### A table of density of states near the Fermi level, net spin moment per atom and volume per atom for crystals of four elements

The table below gives the density of states near the Fermi level, net spin moment per atom and volume per atom for 9 crystals of four elements. All numbers come from PBEsol calculations run in VASP 6.6.1.

| crystal | structure | DOS within 0.2 eV of the Fermi level (states/eV per atom) | net moment per atom (μB) | volume per atom (Å³) |
|---|---|---|---|---|
| ErYCdHg | F-43m | 1.81 | 0.622 | 24.9 |
| MnAg2GeTe4 | I-42m | 0.37 | 0.592 | 24.5 |
| Y2AlFe2Sb | Amm2 | 1.02 | 0.406 | 19.3 |
| Cs2CoCuF6 | Fm-3m | 1.09 | 0.268 | 14.7 |
| Sr2NbFeO6 | P4/mmm | 0.28 | 0.325 | 12.2 |
| FeRuSb2O6 | R3 | 0.64 | 0.379 | 12.1 |
| TaCrWN3 | P3m1 | 0.59 | 0.020 | 9.6 |
| Mg2ZnCuO4 | P4mm | 0.21 | 0.095 | 9.4 |
| Cu2SiGeO6 | R3 | 0.59 | 0.200 | 9.3 |

The largest net spin moment per atom in the table belongs to ErYCdHg (0.622 μB). The smallest net spin moment per atom belongs to TaCrWN3 (0.020 μB). When the net spin moment per atom is larger, the volume per atom is usually larger too. Comparing FeRuSb2O6 and Cs2CoCuF6 shows an exception. The net spin moment per atom is larger for FeRuSb2O6 (0.379 μB) than for Cs2CoCuF6 (0.268 μB). The volume per atom, however, is smaller for FeRuSb2O6 (12.1 Å³) than for Cs2CoCuF6 (14.7 Å³). Another case is Cu2SiGeO6 compared with TaCrWN3. Here Cu2SiGeO6 has 0.200 μB for the net spin moment per atom and TaCrWN3 has 0.020 μB. For the volume per atom, the value of Cu2SiGeO6 is 9.3 Å³ and that of TaCrWN3 is 9.6 Å³. This means that Cu2SiGeO6 has the larger net spin moment per atom but a smaller volume per atom. I split the table into two groups. The 3 crystals that contain copper have a mean net spin moment per atom of 0.188 μB. For the rest, the mean is 0.391 μB.